Transverse speed of sound and lattice parameter a of crystals of space group Immm that contain platinum

This table holds calculated transverse speed of sound and lattice parameter a for 7 crystals of space group Immm that contain platinum. The method is PBEsol, the program VASP. Mean atomic masses are taken from the formulas, not from the calculations.

| crystal | mean atomic mass (u) | transverse speed of sound (km/s) | a (Å) |
|---|---|---|---|
| Pt2W | 191.33 | 2.7 | 2.7590 |
| Pt2Mo | 162.04 | 2.9 | 2.7452 |
| NbPt2 | 161.02 | 2.7 | 2.7873 |
| VPt2 | 147.03 | 2.8 | 2.7059 |
| Cu2Pt | 107.39 | 2.1 | 2.6922 |
| Cs2PtS2 | 105.00 | 1.7 | 3.6842 |
| Li2PtO2 | 48.19 | 2.5 | 3.0753 |

The transverse speed of sound is highest for Pt2Mo and lowest for Cs2PtS2, at 2.9 km/s and 1.7 km/s. The mean atomic mass mostly rises with the transverse speed of sound: a higher transverse speed of sound tends to mean a higher mean atomic mass. Compare VPt2 with Pt2W: transverse speed of sound 2.8 km/s against 2.7 km/s, mean atomic mass 147.03 u against 191.33 u. The transverse speed of sound of VPt2 is higher, and still its mean atomic mass is lower.